**A comparison of niobium-doped crystals by change in volume per atom and distance to the site's neighbours**

In the table I have put together the change in volume per atom and distance to the site's neighbours of 12 niobium-doped crystals. I calculated every value myself in VASP at the PBE level.

| crystal | crystal structure | defect | change in volume (%) | mean distance to neighbours (Å) |
|---|---|---|---|---|
| SnSiO4 | C222_1 | Nb-doped, cell of 24 atoms | 7.1 | 1.85 |
| MoN | P6_3/mmc | Nb-doped, cell of 32 atoms | 0.4 | 2.23 |
| Hf3Ge2 | P4/mbm | Nb-doped, cell of 30 atoms | −0.7 | 2.78 |
| ZnCdSn2Sb4 | I-4 | Nb-doped, cell of 32 atoms | −0.8 | 2.72 |
| HfZn2SnO6 | R3 | Nb-doped, cell of 40 atoms | 0.3 | 2.05 |
| MnO2 | P4_2nm | Nb-doped, cell of 36 atoms | 2.7 | 1.97 |
| ZrHf3O8 | P-4m2 | Nb-doped, cell of 24 atoms | −0.6 | 2.07 |
| SrTiO3 | cubic perovskite | Nb-doped, cell of 40 atoms | 1.2 | 1.98 |
| HfTiPb2O6 | Amm2 | Nb-doped, cell of 40 atoms | −1.5 | 2.03 |
| NaLiTa2O6 | R3 | Nb-doped, cell of 40 atoms | 0.0 | 2.01 |
| TaWMoN3 | R3 | Nb-doped, +0.75% biaxial strain in the (0001) plane, cell of 24 atoms | 0.1 | 2.23 |
| TiH2 | fluorite | Nb-doped, cell of 24 atoms | 1.3 | 1.95 |

Crystals with a larger change in volume per atom mostly have a smaller distance to the site's neighbours, though this is a tendency and not a strict rule. An example that breaks the pattern is Nb-doped MoN compared with Nb-doped HfTiPb2O6. Its change in volume per atom (0.4 %) is larger than that of Nb-doped HfTiPb2O6 (−1.5 %), and still its distance to the site's neighbours (2.23 Å) is larger than the 2.03 Å of Nb-doped HfTiPb2O6. Averaged over the 4 crystals that contain hafnium, the change in volume per atom is −0.6 %. For the remaining crystals the average is 1.5 %.